### Crystals of space group P4/nmm with their calculated elastic constant C44, volume per atom and elastic constant C13

For each of 16 crystals of space group P4/nmm, the table shows the elastic constant C44, volume per atom and elastic constant C13. These figures were computed with PET-OMAD-S, using UPET 0.3.1.

```
crystal   C44 (GPa)  volume per atom (Å³)  C13 (GPa)
WS3            0.96                  28.5          9
LiBeAs        35.13                  14.1         19
WMoO6         49.12                  13.9         78
YInN2        110.81                  13.5        110
TiAg          59.89                  16.5         91
CaZn2Ga2      38.80                  18.4         50
TaRuN        131.98                  11.8        191
TiAgSi2       75.43                  14.8         78
SrMgSi        30.98                  25.1         25
TiCu          93.96                  13.8         98
TiAu         101.49                  16.4        114
RbMgBi         8.75                  35.0         11
NaBe2Ge2      31.49                  15.2         32
AgMo          47.17                  16.2        138
HfRhSiP      101.63                  15.3         99
HfAgSi2       81.95                  16.2         90
```

Crystals with a higher elastic constant C44 tend to have a higher elastic constant C13 as well. Not every crystal fits. TiCu has the higher elastic constant C44 (93.96 GPa, against 47.17 GPa for AgMo) but the lower elastic constant C13 (98 GPa, against 138 GPa). Replacing one element by the next one down its group gives no steady change in the elastic constant C44: TiCu 93.96 GPa, TiAg 59.89 GPa, TiAu 101.49 GPa. The elastic constant C44 ranges from 0.96 GPa for WS3 to 131.98 GPa for TaRuN.